### Films that contain oxygen and their calculated electron affinity, surface energy and band gap

Each of the 12 films that contain oxygen in the table was calculated with LDA in Quantum ESPRESSO 7.5, and the rows give the resulting electron affinity, surface energy and band gap.

| crystal | crystal structure | film | electron affinity (eV) | surface energy (J/m²) | band gap (eV) |
|---|---|---|---|---|---|
| GeO2(101) | rutile | 9.6 Å | 6.56 | 1.9 | 1.23 |
| SiGeO4(100) | P-42_1m | 8.5 Å | 5.58 | 1.5 | 3.10 |
| HfTiO4(010) | Pc | 14.7 Å | 4.99 | 1.4 | 2.65 |
| GaInO3(0001) | R-3 | 14.0 Å | 4.57 | 1.4 | 1.87 |
| V2Mn2O7(010) | C2/m | 4.3 Å | 4.54 | 1.0 | 0.17 |
| GaCuO2(10-10) | P6_3/mmc | 7.6 Å | 4.49 | 1.0 | 0.78 |
| TaNbO5(100) | Pmn2_1 | 7.6 Å | 4.39 | 0.8 | 2.38 |
| TiO2(110) | rutile | 12.9 Å | 5.60 | 0.8 | 2.09 |
| CdSnO3(0001) | R-3 | 14.8 Å | 5.15 | 0.7 | 1.53 |
| WPbO4(001) | I4_1/a | 11.6 Å | 4.49 | 0.4 | 2.64 |
| LiNbO3(0001) | R-3 | 4.6 Å | 2.84 | 0.4 | 4.10 |
| NaCNO(11-20) | R3m | 6.9 Å | 1.92 | 0.3 | 4.55 |

The surface energy spans from 0.3 J/m² for NaCNO(11-20) to 1.9 J/m² for GeO2(101). In most pairs of crystals, the one with the higher surface energy also has the larger electron affinity. The tendency does not hold for GaInO3(0001) compared with TiO2(110). With 1.4 J/m² its surface energy is higher than the 0.8 J/m² of TiO2(110), while its electron affinity of 4.57 eV is smaller than 5.60 eV.